For this exercise we calculated the density of states near the Fermi level, lattice parameter a and Fermi velocity of 9 crystals with the rock-salt structure with revTPSS, using VASP, and collected the results in the table.

| crystal | DOS within 0.2 eV of the Fermi level (states/eV per atom) | a (Å) | mean Fermi velocity (×10⁵ m/s) |
|---|---|---|---|
| NiO | 0.211 | 4.194 | 2.293 |
| CdSe | 0.270 | 5.677 | 3.494 |
| LaBi | 0.158 | 6.597 | 5.517 |
| ScBi | 0.190 | 5.973 | 6.519 |
| YBi | 0.154 | 6.281 | 7.351 |
| LuBi | 0.153 | 6.160 | 7.457 |
| InAs | 0.560 | 5.663 | 8.150 |
| LuS | 0.409 | 5.348 | 9.447 |
| TaC | 0.307 | 4.454 | 9.856 |

No crystal in the table exceeds InAs in density of states near the Fermi level (0.560 states/eV per atom), and none falls below LuBi (0.153 states/eV per atom). Compare the density of states near the Fermi level with the lattice parameter a: where the first is higher, the second is usually smaller. Compare InAs with NiO. Although InAs has the higher density of states near the Fermi level of the two (0.560 states/eV per atom against 0.211 states/eV per atom), its lattice parameter a of 5.663 Å is larger than the 4.194 Å of NiO. Another case that goes against the trend involves LaBi and LuBi. Although the density of states near the Fermi level of LaBi (0.158 states/eV per atom) is higher than that of LuBi (0.153 states/eV per atom), the lattice parameter a of LaBi (6.597 Å) is larger than that of LuBi (6.160 Å).